We calculated the mean nearest-neighbour distance and band gap of 15 sheets that contain aluminium. The method was PBE+D3(BJ), and the program was VASP.

| crystal | form | mean nearest-neighbour distance (Å) | band gap (eV) |
|---|---|---|---|
| Al2In2Te3Se3 | single layer | 2.6048 | 0.0 |
| NbAlAs2Br2 | single layer | 2.5293 | 0.5 |
| NbAlBr2N2 | single layer | 2.1904 | 1.1 |
| AlGaIn2Se6 | 2 layers | 2.4971 | 1.1 |
| AlIn3Bi2Sb2 | 2 layers | 2.9074 | 0.0 |
| Al2TeSe | single layer | 2.5506 | 1.6 |
| AlInTe3 | 2 layers | 2.7516 | 0.0 |
| ZnAl2S4 | 2 layers | 2.2789 | 0.0 |
| Al2CuS4 | 2 layers | 2.2579 | 0.0 |
| Al2GaInSe6 | single layer | 2.4366 | 0.4 |
| Al2SeS | 2 layers | 2.3830 | 1.7 |
| AlCl3 | single layer | 2.3323 | 5.5 |
| AlGaO3 | 3 layers | 1.8412 | 0.0 |
| MnAlGaSe4 | 2 layers | 2.4383 | 0.0 |
| AlSb | 2 layers | 2.7946 | 0.0 |

Knowing the band gap of a crystal in this table does not help predict its mean nearest-neighbour distance. The mean nearest-neighbour distance of AlIn3Bi2Sb2 is the largest in this set, at 2.9074 Å. At the other end, AlGaO3 has a mean nearest-neighbour distance of 1.8412 Å.